Let us work through a set of 6 calcium-doped crystals that contain oxygen. Their substitution energy, maximum gap near the Fermi level and maximum atomic spin moment were calculated with the unnamed code at the PBEsol level and are listed below.

| crystal | crystal structure | defect | substitution energy (eV) | max. gap near the Fermi level (eV) | max. spin moment of an atom (μB) |
|---|---|---|---|---|---|
| LiLa2FeO6 | R-3 | Ca-doped, cell of 40 atoms | 3.650 | 0.6 | 2.20 |
| ZrO2 | P2_1/c | Ca-doped, cell of 24 atoms | 6.542 | 3.5 | 0.42 |
| NiO | R-3m | Ca-doped, cell of 28 atoms | −4.615 | 0.6 | 1.32 |
| La2MgMnO6 | R-3 | Ca-doped, cell of 40 atoms | 0.452 | 1.7 | 2.46 |
| Ga2O3 | C2/m | Ca-doped, cell of 30 atoms | 0.891 | 2.2 | 0.16 |
| ScNbO4 | P2/c | Ca-doped, cell of 24 atoms | 3.850 | 3.6 | 0.09 |

If we sort by maximum atomic spin moment, Ca-doped La2MgMnO6 comes out on top with 2.46 μB and Ca-doped ScNbO4 ends up last with 0.09 μB. Comparing the columns, crystals with a larger maximum atomic spin moment mostly have a smaller maximum gap near the Fermi level. Compare Ca-doped La2MgMnO6 and Ca-doped NiO. Ca-doped La2MgMnO6 has the larger maximum atomic spin moment, 2.46 μB against 1.32 μB. But its maximum gap near the Fermi level, 1.7 eV, is larger than the 0.6 eV of Ca-doped NiO.